Table of surface energy and mean nearest-neighbour distance for films with (001) faces that contain silicon

The following table holds calculated values. It gives the surface energy and mean nearest-neighbour distance for 15 films with (001) faces that contain silicon. The calculations used SevenNet-l3i5 in SevenNet 0.13.0.

| crystal | crystal structure | film | surface energy (J/m²) | mean nearest-neighbour distance (Å) |
|---|---|---|---|---|
| SrSi(001) | Cmcm | 6.1 Å | 0.57 | 2.743 |
| IrSi(001) | P2_13 | 4.7 Å | 0.91 | 2.415 |
| Ni2SiGe(001) | P2_1/m | 5.7 Å | 1.02 | 2.317 |
| HfSiO4(001) | P2_1/c | 10.0 Å | 1.03 | 1.794 |
| CoIrSi2(001) | P2_1 | 13.7 Å | 1.17 | 2.334 |
| LiInSi2O6(001) | C2/c | 7.6 Å | 1.28 | 1.700 |
| CoIrSiGe(001) | P2_1 | 14.3 Å | 1.34 | 2.314 |
| W2MoSi6(001) | C222 | 13.2 Å | 1.36 | 2.530 |
| Mn2SiGe(001) | P2_1 | 4.6 Å | 1.49 | 2.413 |
| Co2SiGe(001) | P2_1 | 9.1 Å | 1.58 | 2.286 |
| Ti2Si3Ge(001) | P2/c | 6.4 Å | 1.59 | 2.586 |
| RuSi(001) | P2_13 | 11.7 Å | 1.80 | 2.418 |
| HfSi(001) | Pnma | 5.2 Å | 2.06 | 2.563 |
| TiCoSi(001) | Pnma | 10.2 Å | 2.28 | 2.368 |
| SiO2(001) | rutile | 6.7 Å | 2.56 | 1.718 |

- Among these crystals, the mean nearest-neighbour distance is largest for SrSi(001) (2.743 Å). It is smallest for LiInSi2O6(001) (1.700 Å).
- In this table, the mean nearest-neighbour distance and the surface energy show no clear relation.
- Compare IrSi(001) with RuSi(001). Their mean nearest-neighbour distance is close, at 2.415 Å and 2.418 Å. Their surface energy is clearly different, at 0.91 J/m² and 1.80 J/m².